Crystals that contain rubidium: volume per atom and density

For 19 crystals that contain rubidium I computed the volume per atom and density with CHGNet 0.3.0 in the chgnet package, and the results are collected in the table below. The mean atomic mass column comes straight from the chemical formula rather than from the calculations.

| crystal | structure | mean atomic mass (u) | volume per atom (Å³) | density (g/cm³) |
|---|---|---|---|---|
| CsRbPtI6 | F-43m | 130.54 | 43.22 | 5.0 |
| Rb3NaH4 | Pmmm | 35.43 | 23.51 | 2.5 |
| CsRbSiF6 | F-43m | 40.05 | 19.12 | 3.5 |
| Rb2SnF6 | P-3m1 | 44.85 | 18.52 | 4.0 |
| RbKPt2O3 | R-3m | 80.39 | 30.05 | 4.4 |
| RbNiCl3 | P6_3/mmc | 50.10 | 25.67 | 3.2 |
| RbCoCl3 | P6_3/mmc | 50.15 | 25.99 | 3.2 |
| Rb2TaNbO6 | Pmm2 | 54.08 | 14.02 | 6.4 |
| Rb2PtCl6 | Fm-3m | 64.30 | 29.17 | 3.7 |
| RbCuCl3 | P6_3/mmc | 51.07 | 25.78 | 3.3 |
| RbSmTe2 | R-3m | 122.76 | 39.84 | 5.1 |
| RbMnCuS2 | I-4m2 | 53.61 | 22.05 | 4.0 |
| RbBr | rock salt | 82.69 | 44.01 | 3.1 |
| Rb2PtS2 | Immm | 86.03 | 27.59 | 5.2 |
| Rb4PdPtC4 | C2/m | 69.14 | 27.03 | 4.2 |
| CsRbVF6 | F-43m | 42.59 | 20.19 | 3.5 |
| Rb2Te | antifluorite | 99.51 | 53.09 | 3.1 |
| RbGeI3 | cubic perovskite | 107.76 | 43.13 | 4.1 |
| Rb3Sb | P6_3/mmc | 94.54 | 50.16 | 3.1 |

- Rb2Te has the largest volume per atom in the table at 53.09 Å³, while Rb2TaNbO6 has the smallest at 14.02 Å³.
- On the whole, a larger volume per atom goes along with a higher mean atomic mass in this set.
- This does not hold for Rb3NaH4 and Rb2TaNbO6: the volume per atom of Rb3NaH4 is larger (23.51 Å³ compared with 14.02 Å³), but its mean atomic mass is lower, 35.43 u against 54.08 u.